**Mean nearest-neighbour distance, formation energy and density of states near the Fermi level in crystals of space group I4/mmm**

The values in the following table are the mean nearest-neighbour distance, formation energy and density of states near the Fermi level of 11 crystals of space group I4/mmm. I obtained them from OFR2 calculations carried out in VASP 6.6.1. I did not calculate the mean atomic mass: it follows from the formula alone.

\begin{tabular}{lrrrr}
\hline
crystal & mean nearest-neighbour distance (Å) & formation energy (eV/atom) & mean atomic mass (u) & DOS within 0.2 eV of the Fermi level (states/eV per atom) \\
\hline
Ta2Cu3 & 2.633 & 0.11 & 111 & 0.800 \\
Nb7V & 2.798 & 0.02 & 88 & 1.556 \\
V2In & 2.616 & 0.00 & 72 & 0.675 \\
TaNb7 & 2.834 & 0.00 & 104 & 1.498 \\
Nb7W & 2.816 & -0.02 & 104 & 1.276 \\
TiAl4Cu & 2.622 & -0.03 & 37 & 0.883 \\
Nb7Mo & 2.813 & -0.03 & 93 & 1.296 \\
Ta2Al3 & 2.802 & -0.15 & 89 & 0.779 \\
V2Al & 2.556 & -0.21 & 43 & 0.878 \\
V2Ga & 2.559 & -0.23 & 57 & 0.904 \\
NbGe2 & 2.758 & -0.27 & 79 & 0.308 \\
\hline
\end{tabular}

On the whole, the mean nearest-neighbour distance is larger where the mean atomic mass is higher. Ta2Cu3 has a higher mean atomic mass than Nb7Mo (111 u against 93 u), yet its mean nearest-neighbour distance is smaller: 2.633 Å against 2.813 Å. In the series V2Al 2.556 Å, V2Ga 2.559 Å, V2In 2.616 Å a single element is replaced by the next one down its group each time, and each replacement raises the mean nearest-neighbour distance. The largest mean nearest-neighbour distance in the table belongs to TaNb7 (2.834 Å), the smallest to V2Al (2.556 Å).